Results for films that contain magnesium, surface energy and mean nearest-neighbour distance

Calculated here with SevenNet-0 in SevenNet: surface energy and mean nearest-neighbour distance of 15 films that contain magnesium, one row per crystal.

\begin{tabular}{lrrrr}
\hline
crystal & crystal structure & film & surface energy (J/m²) & mean nearest-neighbour distance (Å) \\
\hline
Mg2Pb(110) & antifluorite & 14.7 Å & 0.5 & 2.97 \\
Mg2Sn(110) & antifluorite & 7.1 Å & 0.6 & 2.93 \\
MgAl(10-10) & R-3m & 10.5 Å & 0.5 & 2.84 \\
MgCd2Te3(11-20) & P3m1 & 9.3 Å & 0.2 & 2.79 \\
Mg4HgTe5(100) & I-4 & 5.1 Å & 0.4 & 2.72 \\
MgZn2(10-10) & P6\_3/mmc & 8.9 Å & 0.7 & 2.71 \\
MgZnSe2(11-20) & R3m & 8.3 Å & 0.4 & 2.47 \\
MgZn3S4(100) & Pmn2\_1 & 9.6 Å & 0.5 & 2.33 \\
Mg3ZnO4(11-20) & R-3m & 7.5 Å & 2.0 & 2.05 \\
MgScGaO4(11-20) & R3m & 8.3 Å & 1.1 & 1.95 \\
MgZnO2(11-20) & P3m1 & 6.6 Å & 1.1 & 1.93 \\
MgF2(001) & rutile & 6.2 Å & 0.9 & 1.91 \\
Mg3Zn2O5(100) & C2/m & 4.3 Å & 2.2 & 1.89 \\
MgSiN2(11-20) & R3m & 9.3 Å & 0.9 & 1.78 \\
Mg3NiC4(010) & Immm & 6.5 Å & 1.0 & 1.74 \\
\hline
\end{tabular}

Crystals with a larger mean nearest-neighbour distance tend to have a lower surface energy, though not in every case. Compared with MgZnSe2(11-20), Mg2Sn(110) has a larger mean nearest-neighbour distance, 2.93 Å against 2.47 Å, and nevertheless a higher surface energy, 0.6 J/m² against 0.4 J/m².